We report here the minimum direct gap, electron affinity and ionisation energy of 9 films with (11-20) faces. Each value comes from a PBE calculation run in CP2K 2026.2. The geometries were taken from an earlier relaxation with LDA.

| crystal | crystal structure | film | minimum direct gap (eV) | electron affinity (eV) | ionisation energy (eV) |
|---|---|---|---|---|---|
| CaZn2Sb2(11-20) | P-3m1 | 4.4 Å | 1.589 | 3.28 | 4.57 |
| Al2InBSb4(11-20) | R3m | 8.4 Å | 0.778 | 4.03 | 4.62 |
| MgSnTeS(11-20) | R3m | 6.1 Å | 1.708 | 3.35 | 4.78 |
| Ga3SbAsP(11-20) | P3m1 | 4.0 Å | 1.697 | 3.55 | 5.08 |
| Cd3Te2Se(11-20) | P3m1 | 6.7 Å | 1.682 | 3.55 | 5.24 |
| ZnCdTeSe(11-20) | R3m | 6.3 Å | 1.688 | 3.66 | 5.33 |
| NaNbO3(11-20) | R3c | 10.8 Å | 2.667 | 3.98 | 6.62 |
| Li5Br2Cl3(11-20) | R-3m | 3.6 Å | 4.876 | 1.95 | 6.82 |
| LiNbO3(11-20) | R3c | 7.6 Å | 2.697 | 4.56 | 7.25 |

There is a general tendency for the ionisation energy to be higher in crystals whose minimum direct gap is larger. An exception is found in MgSnTeS(11-20) and Cd3Te2Se(11-20). The minimum direct gap is 1.708 eV for MgSnTeS(11-20) and 1.682 eV for Cd3Te2Se(11-20), so MgSnTeS(11-20) has the larger minimum direct gap, while its ionisation energy, 4.78 eV, is lower than that of Cd3Te2Se(11-20), 5.24 eV.

Of all entries, Al2InBSb4(11-20) shows the smallest minimum direct gap, 0.778 eV, and Li5Br2Cl3(11-20) the largest, 4.876 eV. Averaged over the 3 crystals that contain antimony, the minimum direct gap is 1.355 eV. For the remaining crystals the average is 2.553 eV.